# Table: minimum optical phonon frequency, maximum zone-centre phonon frequency without LO shift and lattice parameter c of crystals of the CdI2 type

For 10 crystals of the CdI2 type, the minimum optical phonon frequency, maximum zone-centre phonon frequency without LO shift and lattice parameter c were calculated with HSE06 using the unnamed code, and the results are collected in the table below.

| crystal | min. optical phonon at Γ (cm⁻¹) | max. phonon at Γ, no LO shift (cm⁻¹) | c (Å) |
|---|---|---|---|
| BaPb2 | 74.3 | 108 | 5.4428 |
| BaSn2 | 85.2 | 160 | 5.6232 |
| BaGe2 | 101.0 | 220 | 5.3768 |
| Cu2Ru | 100.3 | 223 | 6.4856 |
| Cu2Rh | 96.7 | 235 | 6.3363 |
| Cu2Ir | 87.4 | 237 | 6.3889 |
| BaSi2 | 139.8 | 411 | 5.3753 |
| Hf2N | 117.7 | 510 | 5.1758 |
| Zr2N | 158.7 | 512 | 5.2189 |
| Mo2C | 203.4 | 631 | 4.5957 |

If the crystals are compared in pairs, the one with the higher minimum optical phonon frequency usually has the smaller lattice parameter c. Compare Cu2Ru with BaPb2: Cu2Ru has the higher minimum optical phonon frequency (100.3 cm⁻¹ against 74.3 cm⁻¹) but the larger lattice parameter c (6.4856 Å against 5.4428 Å). Of the crystals in the table, Cu2Ru has the largest lattice parameter c (6.4856 Å) and Mo2C the smallest lattice parameter c (4.5957 Å). Of the crystals in the table, 3 contain copper. Their mean lattice parameter c is 6.4036 Å, whereas that of the rest is 5.2584 Å.